The table below lists the mean nearest-neighbour distance, Debye temperature and elastic constant C44 of 9 crystals of space group P-6m2. All values were calculated with PET-OMat-S in UPET.

\begin{tabular}{lrrr}
\hline
crystal & mean nearest-neighbour distance (Å) & elastic Debye temperature (K) & C44 (GPa) \\
\hline
MgNi4Ge & 2.403 & 329.74 & 16 \\
CoNi4Pd5 & 2.626 & 335.29 & 47 \\
Co5Ni2SiGe3 & 2.334 & 386.05 & 54 \\
FeNiIr2 & 2.559 & 389.25 & 87 \\
Co2NiIr & 2.504 & 415.02 & 85 \\
PtRu5 & 2.641 & 439.51 & 110 \\
LiMgCo12P8 & 2.266 & 570.97 & 95 \\
Ta2MoCN2 & 2.205 & 573.04 & 168 \\
NbCrAlC & 2.241 & 586.90 & 119 \\
\hline
\end{tabular}

No crystal here exceeds NbCrAlC in Debye temperature, which reaches 586.90 K, and none falls below MgNi4Ge, which comes to 329.74 K. In most pairs of crystals, the one with the higher Debye temperature also has the higher elastic constant C44. Co2NiIr and FeNiIr2 go against this tendency: Co2NiIr has the higher Debye temperature (415.02 K against 389.25 K), yet its elastic constant C44 is lower, 85 GPa against 87 GPa.